### Crystals of space group P4/mmm: Poisson's ratio, Young's modulus and Debye temperature

In this example we look at 19 crystals of space group P4/mmm. For each of them the table gives the Poisson's ratio, Young's modulus and Debye temperature, all calculated with PBEsol using VASP 6.6.1.

```
crystal	Poisson's ratio	Young's modulus (GPa)	elastic Debye temperature (K)
HfTa3C4	0.223	536	578
ZrHfCN	0.204	469	627
TaCo2Rh	0.268	388	483
Co2NiPt	0.283	314	445
Al2RhRu	0.263	310	545
CsLiNb2O6	0.269	258	612
Fe2Ni3Pt	0.314	251	424
TaCu2Ir	0.382	160	274
Mg2AuRh	0.293	143	326
TaAl3	0.329	116	338
Y2SbP	0.243	116	331
ZnCdSn2O4	0.370	98	312
GeSnS2	0.252	97	333
InNiAu2	0.397	96	204
CaPbF4	0.330	83	309
Ba2SO	0.266	77	273
HgCdSe2	0.334	72	208
Li4SeS	0.192	71	462
RbKIBr	0.285	16	134
```

As a rule of thumb for this table, a higher Debye temperature mostly comes with a higher Young's modulus, even if not every pair of crystals follows it. The comparison of Li4SeS with TaCu2Ir goes against the trend. Although Li4SeS has the higher Debye temperature of the two, 462 K rather than 274 K, its Young's modulus is lower: 71 GPa against 160 GPa. Of all the crystals listed, HfTa3C4 has the highest Young's modulus (536 GPa) and RbKIBr the lowest (16 GPa). If we separate the crystals that contain tantalum from the others, we find a mean Young's modulus of 300 GPa for these 4 and 165 GPa for the remaining ones.